**Mean nearest-neighbour distance, density and minimum direct gap of crystals that contain gallium**

For 6 crystals that contain gallium I have computed the mean nearest-neighbour distance, density and minimum direct gap with rev-vdW-DF2, using VASP. The results are collected in the table below.

```
crystal,structure,mean nearest-neighbour distance (Å),density (g/cm³),minimum direct gap (eV)
AlGa2BN4,P-6m2,1.77,3.4,1.51
GaBAsN,Amm2,1.68,4.2,1.47
Ga2PI,R3m,2.57,4.4,0.93
MgGa2SiO6,P-6m2,1.83,4.7,0.74
GaInSeS,R3m,2.52,4.8,0.48
GaIn3Se4,P3m1,2.63,5.3,0.20
```

No crystal in the table exceeds GaIn3Se4 in density (5.3 g/cm³), and none falls below AlGa2BN4 (3.4 g/cm³). The ranking by density is the exact reverse of the ranking by minimum direct gap.